# Table of electron affinity and minimum direct gap for sheets that contain iodine

We ran r2SCAN+rVV10 calculations in VASP 6.6.1 for 8 sheets that contain iodine. The table shows the resulting electron affinity and minimum direct gap. The crystal structures were relaxed beforehand with another method, PBE+D3(BJ).

| crystal | form | electron affinity (eV) | minimum direct gap (eV) |
|---|---|---|---|
| BiSbSe2I2 | 2 layers | 4.6 | 1.69 |
| NbIBrO | 2 layers | 4.5 | 1.12 |
| SbI3 | 3 layers | 3.9 | 2.27 |
| AgI | 3 layers | 3.9 | 1.85 |
| Sb2S2IBr | single layer | 3.8 | 2.10 |
| PbI2 | 4 layers | 3.8 | 2.63 |
| AuI | 3 layers | 3.4 | 1.91 |
| Li4I2O | 2 layers | 1.2 | 5.31 |

Of all crystals in the table, BiSbSe2I2 has the largest electron affinity (4.6 eV). Li4I2O has the smallest electron affinity (1.2 eV). Compare the electron affinity and minimum direct gap columns. Mostly, where the electron affinity is larger, the minimum direct gap is smaller. Take SbI3 and AuI. The electron affinity of SbI3 is larger (3.9 eV vs. 3.4 eV), but its minimum direct gap is larger (2.27 eV vs. 1.91 eV). This goes against the trend.